# Log entry, films with (10-10) faces: mean nearest-neighbour distance and band gap

The table below lists the mean nearest-neighbour distance and band gap of 19 films with (10-10) faces, all calculated with LDA in CP2K 2026.2.

| crystal | crystal structure | film | mean nearest-neighbour distance (Å) | band gap (eV) |
|---|---|---|---|---|
| Al2Ni(10-10) | P-3m1 | 12.0 Å | 2.364 | 0.000 |
| Na3Bi(10-10) | P6_3/mmc | 14.0 Å | 2.985 | 0.000 |
| RbC8(10-10) | P6/mmm | 8.6 Å | 1.583 | 0.000 |
| ZrN(10-10) | NiAs type | 8.2 Å | 2.208 | 0.000 |
| Y(10-10) | hcp | 9.3 Å | 3.368 | 0.000 |
| Zn3Ag2(10-10) | – | 12 Å, Ag at the surface | 2.607 | 0.000 |
| NiSb(10-10) | NiAs type | 13.6 Å | 2.506 | 0.000 |
| CdCN2(10-10) | R-3m | 5.1 Å | 1.451 | 0.000 |
| NiCuSb2(10-10) | P-3m1 | 14.0 Å | 2.510 | 0.000 |
| Ni4Te3Se(10-10) | – | 14 Å, Se at the surface | 2.540 | 0.000 |
| La(10-10) | – | 10 Å, La at the surface | 3.474 | 0.000 |
| GaCdNiSn(10-10) | – | 7 Å, Ga at the surface | 2.479 | 0.000 |
| NiTe(10-10) | – | 14 Å, Te at the surface | 2.574 | 0.000 |
| InN(10-10) | wurtzite | 12.2 Å | 2.099 | 0.222 |
| CdS(10-10) | NiAs type | 6.6 Å | 2.646 | 0.805 |
| AlGaCu2O4(10-10) | P-3m1 | 10.1 Å | 1.851 | 0.932 |
| CdSe(10-10) | – | 11 Å, Se at the surface | 2.577 | 1.096 |
| ZnSe(10-10) | wurtzite | 3.4 Å | 2.350 | 2.355 |
| Cs2ZrF6(10-10) | P-3m1 | 21.4 Å | 2.209 | 6.848 |

As far as this table goes, the band gap and the mean nearest-neighbour distance are not related in any obvious way. The mean nearest-neighbour distance ranges from 1.451 Å for CdCN2(10-10) up to 3.474 Å for La(10-10).